# Computed values of elastic constant C13, mean nearest-neighbour distance, elastic constant C12 and elastic constant C33: crystals that contain oxygen

Values of elastic constant C13, mean nearest-neighbour distance, elastic constant C12 and elastic constant C33 are given for 6 crystals that contain oxygen. All were calculated with SevenNet-0+D3(BJ) in SevenNet 0.13.0.

\begin{tabular}{lrrrrr}
\hline
crystal & structure & C13 (GPa) & mean nearest-neighbour distance (Å) & C12 (GPa) & C33 (GPa) \\
\hline
ZrCdO3 & R3c & 116.80 & 2.11 & 144.97 & 195 \\
Ba3ZrHf2O9 & P-3m1 & 105.84 & 2.27 & 98.04 & 284 \\
Sr2NiSeO6 & I4/m & 97.47 & 2.01 & 83.90 & 205 \\
MgZnCd2O4 & P3m1 & 88.57 & 2.04 & 86.47 & 183 \\
Mg2SiGeO6 & R3 & 79.71 & 1.86 & 140.79 & 298 \\
AlInO3 & R3m & 55.91 & 1.95 & 185.59 & 60 \\
\hline
\end{tabular}

Where the elastic constant C13 is higher, the mean nearest-neighbour distance is mostly larger as well. Against the trend, ZrCdO3, although its elastic constant C13 (116.80 GPa) is higher than that of Ba3ZrHf2O9 (105.84 GPa), has a mean nearest-neighbour distance of 2.11 Å, which is smaller than the 2.27 Å of Ba3ZrHf2O9. Of all entries, Ba3ZrHf2O9 has the largest mean nearest-neighbour distance, 2.27 Å, and Mg2SiGeO6 the smallest mean nearest-neighbour distance, 1.86 Å.